This table holds the formation energy, volume per atom and minimum direct gap that I calculated for 13 crystals of three elements. The calculations were done with PBE+D3(BJ) in VASP 6.6.1. The column with the mean atomic mass comes from the formulas, not from the calculations.

| crystal | structure | mean atomic mass (u) | formation energy (eV/atom) | volume per atom (Å³) | minimum direct gap (eV) |
|---|---|---|---|---|---|
| Bi3SbTe6 | Cm | 151.4 | −0.2029 | 33.1 | 0.156 |
| HgPbSe2 | R3m | 141.4 | −0.1508 | 32.0 | 0.745 |
| CsCdBr3 | cubic perovskite | 97.0 | −1.4587 | 34.1 | 1.135 |
| As2Te2Se | R3m | 96.8 | −0.0400 | 25.2 | 0.182 |
| BiClO | Pnma | 86.8 | −1.3142 | 19.4 | 3.326 |
| Hf2SnS6 | C2/m | 74.2 | −1.2711 | 22.1 | 1.326 |
| WMo4S10 | Cm | 59.2 | −0.9965 | 17.2 | 1.243 |
| Zn2In2S5 | P-3m1 | 57.9 | −0.6137 | 19.3 | 0.360 |
| Zn3SeS2 | C222 | 56.5 | −0.6429 | 18.5 | 1.222 |
| AlGa7P8 | P-6m2 | 47.7 | 0.0906 | 23.5 | 0.290 |
| ZnGa2S4 | spinel | 47.6 | −0.7412 | 18.5 | 1.589 |
| LiSbO2 | P3m1 | 40.2 | −1.4596 | 14.8 | 1.709 |
| CdSiO3 | C2/m | 37.7 | −2.0606 | 12.1 | 2.201 |

I find the largest volume per atom for CsCdBr3 (34.1 Å³) and the smallest for CdSiO3 (12.1 Å³). Sorting by volume per atom shows a tendency: the crystals with a larger volume per atom mostly have a higher mean atomic mass. This does not hold for AlGa7P8 and WMo4S10. Although AlGa7P8 has the larger volume per atom (23.5 Å³ against 17.2 Å³), its mean atomic mass of 47.7 u is lower than that of WMo4S10, 59.2 u. The mean volume per atom is 15.4 Å³ for the 3 crystals that contain oxygen and 24.4 Å³ for those that do not.